Using HSE06 in VASP 6.6.1, we computed the band gaps of 13 crystals that contain lead. The table summarizes these results. We used structures relaxed previously with r2SCAN. The mean atomic mass column requires no calculation. The formula alone determines it.

| crystal | mean atomic mass (u) | band gap (eV) |
|---|---|---|
| Ba2ZrPbO6 (P4/mmm) | 66.91 | 2.8 |
| Sn2Pb3Se4S (R3m) | 120.70 | 0.4 |
| SnPb5Se3S3 (C2/m) | 123.98 | 0.6 |
| CsPbICl2 (P4/mmm) | 107.58 | 2.2 |
| YNbPb2O6 (P4/mmm) | 69.22 | 2.5 |
| Ba2SnPbO6 (Fm-3m) | 69.66 | 0.7 |
| Cd2Pb2TeS3 (R3m) | 107.88 | 1.4 |
| TiSnPb2O6 (R3m) | 67.70 | 3.8 |
| Pb3Se2S (Immm) | 135.27 | 0.9 |
| Ti2SnPb3O9 (P4mm) | 65.34 | 2.9 |
| InPbAsSe (R3m) | 118.98 | 0.8 |
| MgCdPb2O4 (P4mm) | 76.89 | 2.1 |
| Pb6Te2SeS3 (C2/m) | 139.46 | 1.0 |

The band gap reaches its maximum of 3.8 eV for TiSnPb2O6. Its minimum, 0.4 eV, belongs to Sn2Pb3Se4S. Crystals with a higher mean atomic mass tend to have a smaller band gap. The trend is not strict. Cd2Pb2TeS3 and Ba2SnPbO6 run against this trend. Cd2Pb2TeS3 has the higher mean atomic mass (107.88 u against 69.66 u). Yet its band gap is larger (1.4 eV against 0.7 eV). For the 5 crystals that contain selenium, the band gap averages 0.7 eV. For the others, it averages 2.3 eV. With mean atomic masses of 69.22 u and 69.66 u, YNbPb2O6 and Ba2SnPbO6 are almost equal in mean atomic mass. Their band gaps, 2.5 eV and 0.7 eV, are well apart.